Comparing minimum direct gap, density and formation energy across crystals of space group Pmmm

We calculated the minimum direct gap, density and formation energy of 12 crystals of space group Pmmm with PBEsol. The calculations were run in VASP. The results are in the table. We cannot tell from these calculations whether every crystal here can be made. Some are only on paper.

| crystal | minimum direct gap (eV) | density (g/cm³) | formation energy (eV/atom) |
|---|---|---|---|
| BaSrZrHfO6 | 3.44 | 6.89 | -3.43 |
| BaSrHfTiO6 | 2.46 | 6.92 | -3.35 |
| Mg3CdF8 | 5.02 | 3.85 | -3.17 |
| HfSiO4 | 1.89 | 7.24 | -2.96 |
| HfSiSn2O8 | 1.58 | 7.03 | -2.35 |
| Sc3AlN4 | 0.17 | 4.29 | -1.83 |
| Ge3SnO8 | 1.04 | 6.33 | -1.73 |
| Y3ScAl2N6 | 0.40 | 5.09 | -1.42 |
| Sc2AlInN4 | 0.78 | 5.49 | -1.24 |
| Sc2GaInN4 | 0.31 | 6.14 | -0.98 |
| NaZnHI2 | 1.09 | 4.78 | -0.58 |
| Na3Li3P2 | 0.64 | 1.24 | -0.34 |

The formation energy and the minimum direct gap tend to move in opposite directions. A crystal with a higher formation energy usually has a smaller minimum direct gap. An exception is NaZnHI2. Its formation energy is higher than that of Sc3AlN4, at -0.58 eV/atom against -1.83 eV/atom. Its minimum direct gap is larger, though, at 1.09 eV against 0.17 eV. Taking only the 4 crystals that contain nitrogen, the mean minimum direct gap is 0.42 eV. Taking all the others, it is 2.15 eV.